Elastic constant C11, shear modulus and lattice parameter a across crystals of space group P6_3/mmc that contain carbon

This table lists 6 crystals of space group P6_3/mmc that contain carbon. For each one it gives the elastic constant C11, shear modulus and lattice parameter a. All values were calculated with SevenNet-l3i5 in SevenNet.

<table>
<tr><th>crystal</th><th>C11 (GPa)</th><th>shear modulus (GPa)</th><th>a (Å)</th></tr>
<tr><td>SiGe3C2</td><td>194</td><td>27</td><td>3.14</td></tr>
<tr><td>V2SnC</td><td>231</td><td>47</td><td>3.12</td></tr>
<tr><td>Mo3SiC2</td><td>272</td><td>53</td><td>3.07</td></tr>
<tr><td>Ta2Al3C4</td><td>328</td><td>64</td><td>3.30</td></tr>
<tr><td>Ta3Al3C5</td><td>341</td><td>82</td><td>3.28</td></tr>
<tr><td>Nb2Al3C4</td><td>369</td><td>92</td><td>3.30</td></tr>
</table>

If you rank by the elastic constant C11, you've also ranked by the shear modulus. The two orders are identical.